**Crystals that contain mercury, calculated minimum direct gaps**

This table covers 7 crystals that contain mercury. Listed are minimum direct gaps, calculated at the PBE0@PBE level with GPAW 26.7.0. Crystal structures were relaxed beforehand with PBEsol. Unlike the other columns, mean atomic mass follows from the formula alone.

| crystal | structure | mean atomic mass (u) | minimum direct gap (eV) |
|---|---|---|---|
| CdHg2Te3 | C2 | 149 | 1.579 |
| ZnHgSeS | R3m | 94 | 1.901 |
| Zn3HgSe2S2 | Amm2 | 77 | 2.585 |
| MgZnHgS3 | P3m1 | 64 | 2.636 |
| MgHgS2 | P-4m2 | 72 | 2.814 |
| K2HgCl2F2 | I4/mmm | 55 | 5.707 |
| K2HgF4 | I4/mmm | 51 | 6.156 |

The table shows a tendency for mean atomic mass to be lower where minimum direct gap is larger. MgHgS2 and MgZnHgS3 do not fit this pattern. Minimum direct gap is larger for MgHgS2 (2.814 eV against 2.636 eV), while its mean atomic mass is higher (72 u against 64 u).

The largest minimum direct gap in the table belongs to K2HgF4 at 6.156 eV, the smallest to CdHg2Te3 at 1.579 eV. The 4 crystals that contain sulfur have a mean minimum direct gap of 2.484 eV. The others average 4.481 eV.